### Computed maximum atomic spin moment, degree of spin polarisation near the Fermi level and mean nearest-neighbour distance of selected crystals that contain vanadium

Values of maximum atomic spin moment, degree of spin polarisation near the Fermi level and mean nearest-neighbour distance were computed with rev-vdW-DF2 in VASP 6.6.1 for 14 crystals that contain vanadium. They are listed below. The mean atomic mass given in the table is obtained from the formula, not from the calculations.

| crystal | structure | max. spin moment of an atom (μB) | mean atomic mass (u) | degree of spin polarisation (%) | mean nearest-neighbour distance (Å) |
|---|---|---|---|---|---|
| NbVSe2S2 | P-3m1 | 0.538 | 61 | 1 | 2.4814 |
| VSbS4 | P-6m2 | 0.737 | 50 | 28 | 2.5208 |
| VTe2 | P6_3/mmc | 0.865 | 102 | 36 | 2.7029 |
| HfVSe2S2 | P-3m1 | 1.072 | 75 | 45 | 2.5216 |
| HfVTe2S2 | P2/m | 1.234 | 91 | 59 | 2.5474 |
| VGe2Bi | R3m | 1.244 | 101 | 4 | 2.6336 |
| VPt2Se3S3 | P3m1 | 1.268 | 86 | 72 | 2.4562 |
| VPtSe2S2 | P-3m1 | 1.320 | 78 | 72 | 2.4634 |
| V2SbTe2 | P6_3/mmc | 1.417 | 96 | 52 | 2.7007 |
| VPt2Se6 | P-3m1 | 1.452 | 102 | 67 | 2.5306 |
| LiVP2Se6 | C2 | 1.814 | 59 | 100 | 2.3128 |
| VCuP2Se6 | C2 | 1.931 | 65 | 95 | 2.3069 |
| VMoCl4 | P2/m | 1.978 | 48 | 54 | 2.4466 |
| V2Ge2Te5 | P-3m1 | 2.043 | 98 | 95 | 2.8225 |

The degree of spin polarisation near the Fermi level and the maximum atomic spin moment tend to increase together: crystals with a higher degree of spin polarisation near the Fermi level mostly have a larger maximum atomic spin moment. VPt2Se3S3 has a higher degree of spin polarisation near the Fermi level than VMoCl4 (72 % against 54 %), but its maximum atomic spin moment is smaller (1.268 μB against 1.978 μB).

The maximum atomic spin moment is largest for V2Ge2Te5 (2.043 μB) and smallest for NbVSe2S2 (0.538 μB). The 6 crystals that contain sulfur have a mean maximum atomic spin moment of 1.028 μB. For the others, the mean is 1.593 μB.